The table below lists the surface energy and mean nearest-neighbour distance of 14 films that contain calcium, all calculated with PET-MAD-S 1.6 in UPET 0.3.1.

| crystal | crystal structure | film | surface energy (J/m²) | mean nearest-neighbour distance (Å) |
|---|---|---|---|---|
| CaHfZnIr(110) | F-43m | 9.4 Å | 0.839 | 2.7053 |
| CaGe2(11-20) | P6_3mc | 4.0 Å | 0.833 | 2.6043 |
| Ca2SbCl(11-20) | P3m1 | 9.2 Å | 0.529 | 2.8293 |
| Ca2MgZnPd(100) | Imm2 | 4.4 Å | 0.790 | 2.6841 |
| CaSi(100) | Cmcm | 13.5 Å | 1.163 | 2.7395 |
| CaCdAu2(110) | Heusler | 7.3 Å | 0.707 | 2.9288 |
| CaSn(100) | Cmcm | 4.8 Å | 0.924 | 2.9794 |
| CaMg2Sb2(0001) | P-3m1 | 22.4 Å | 0.593 | 2.9056 |
| CaGa2Sb2(11-20) | R-3m | 4.4 Å | 0.605 | 2.6558 |
| CaAgSb(010) | Pnma | 6.8 Å | 0.829 | 2.9181 |
| CaMoO4(001) | I4_1/a | 5.7 Å | 0.518 | 1.8594 |
| CaAlAs(11-20) | P3m1 | 9.9 Å | 0.804 | 2.6744 |
| SrCaMg4(10-10) | P6_3mc | 5.5 Å | 0.620 | 3.2088 |
| CaZnF4(001) | I4_1/a | 11.0 Å | 0.623 | 1.9772 |

CaSi(100) came out with the highest surface energy (1.163 J/m²), while CaMoO4(001) had the lowest surface energy (0.518 J/m²). No clear tendency linked the mean nearest-neighbour distance to the surface energy among these crystals. Although the surface energy was almost equal for SrCaMg4(10-10) and CaZnF4(001) (0.620 J/m², 0.623 J/m²), the mean nearest-neighbour distance was 3.2088 Å for SrCaMg4(10-10) and 1.9772 Å for CaZnF4(001).